## Maximum atomic spin moment, maximum shift of a host atom, outward shift of the neighbours and defect formation energy of point defects in crystals that contain fluorine

This table lists the maximum atomic spin moment, maximum shift of a host atom, outward shift of the neighbours and defect formation energy of 12 point defects in crystals that contain fluorine. We calculate all values with PBEsol in VASP.

| crystal | crystal structure | defect | max. spin moment of an atom (μB) | max. shift of a host atom (Å) | mean outward shift of neighbours (Å) | defect formation energy (eV) |
|---|---|---|---|---|---|---|
| AlTlF4 | I4/mcm | F vacancy (2-fold site), cell of 23 atoms | 0.05 | 0.13 | 0.007 | 6.6 |
| AlF3 | ReO3 type | Al vacancy, cell of 31 atoms | 0.39 | 0.01 | 0.012 | 18.0 |
| KF | rock salt | F vacancy, cell of 31 atoms | 0.02 | 0.08 | 0.081 | 6.3 |
| ZrMnF6 | Fm-3m | Mn vacancy, cell of 31 atoms | 3.98 | 0.12 | 0.102 | 5.2 |
| Li2ZrF6 | P-31m | Li vacancy, cell of 26 atoms | 0.08 | 0.14 | 0.121 | 7.4 |
| CsCaF3 | cubic perovskite | Cs vacancy, cell of 34 atoms | 0.05 | 0.14 | 0.128 | 6.5 |
| SrF2 | fluorite | Sr vacancy, cell of 23 atoms | 0.17 | 0.17 | 0.170 | 2.1 |
| CoF2 | P4_2/mnm | Co vacancy, cell of 23 atoms | 2.81 | 0.24 | 0.186 | 0.8 |
| Li2MnF4 | Cmmm | Mn vacancy, cell of 27 atoms | 4.13 | 0.33 | 0.232 | 2.6 |
| Mg3FeF8 | Cmmm | F vacancy (site 2 of 3), cell of 23 atoms | 3.31 | 0.28 | 0.243 | 6.5 |
| Cs3HF2 | Immm | Cs vacancy (site 2 of 2), cell of 29 atoms | 0.08 | 0.34 | 0.278 | 2.8 |
| AgHF2 | R-3m | H vacancy, cell of 31 atoms | 0.12 | 0.46 | 0.464 | 2.2 |

Crystals with a larger maximum shift of a host atom mostly have a larger outward shift of the neighbours as well. The F vacancy in AlTlF4 and the F vacancy in KF run against this tendency: the F vacancy in AlTlF4 has the larger maximum shift of a host atom (0.13 Å against 0.08 Å), yet its outward shift of the neighbours is smaller (0.007 Å against 0.081 Å). The Al vacancy in AlF3 shows the smallest maximum shift of a host atom (0.01 Å), while the H vacancy in AgHF2 shows the largest (0.46 Å). The data set treats every defect as neutral and takes the pure elements as the source and sink of exchanged atoms.